### Results for crystals of space group I4mm that contain oxygen: band gaps

The table lists band gaps for 9 crystals of space group I4mm that contain oxygen, calculated with PBE in FLEUR. The geometries are those relaxed beforehand with PBEsol. Unlike the other values, the mean atomic mass follows directly from the formula.

```
crystal	band gap (eV)	mean atomic mass (u)
SrCeAlO4	0.0	45.53
ZrTi2N2O	0.0	38.50
SnPbSeO2	0.0	87.38
LuMgAlO4	1.6	41.46
Mg2ZnSnO4	1.7	37.09
BaBiBrO2	1.9	91.64
BaLaAlO4	2.7	52.46
CaLaAlO4	3.1	38.57
SrLaAlO4	3.1	45.36
```

The table shows no consistent connection between mean atomic mass and band gap. With almost equal mean atomic masses (45.53 u and 45.36 u), SrCeAlO4 and SrLaAlO4 still differ clearly in band gap: 0.0 eV against 3.1 eV.